Point defects in crystals that contain oxygen compared by maximum atomic spin moment and maximum gap near the Fermi level

The table lists maximum atomic spin moment and maximum gap near the Fermi level for 7 point defects in crystals that contain oxygen, calculated with r2SCANh in VASP. All crystal structures had been relaxed with r2SCAN before these calculations.

| crystal | crystal structure | defect | max. spin moment of an atom (μB) | max. gap near the Fermi level (eV) |
|---|---|---|---|---|
| LaAsO4 | I4_1/a | Sn-doped, cell of 24 atoms | 0.2 | 4.9 |
| ZrO2 | P4_2/nmc | Cd-doped, cell of 48 atoms | 0.2 | 4.6 |
| Li2O | R-3m | 25% N, +2% biaxial strain in the (111) plane | 0.6 | 4.1 |
| LiIO3 | P6_3 | W-doped, cell of 30 atoms | 0.3 | 4.0 |
| CaWO4 | I4_1/a | V-doped, cell of 24 atoms | 0.2 | 4.0 |
| SnO2 | P4_2/mnm | Mn-doped, cell of 24 atoms | 3.0 | 2.2 |
| NiO | rock salt | H-doped, cell of 32 atoms | 1.7 | 1.8 |

Crystals with a larger maximum atomic spin moment tend to have a smaller maximum gap near the Fermi level. An exception: Li2O with 25% N has a larger maximum atomic spin moment than V-doped CaWO4 (0.6 μB against 0.2 μB), yet its maximum gap near the Fermi level is larger (4.1 eV against 4.0 eV).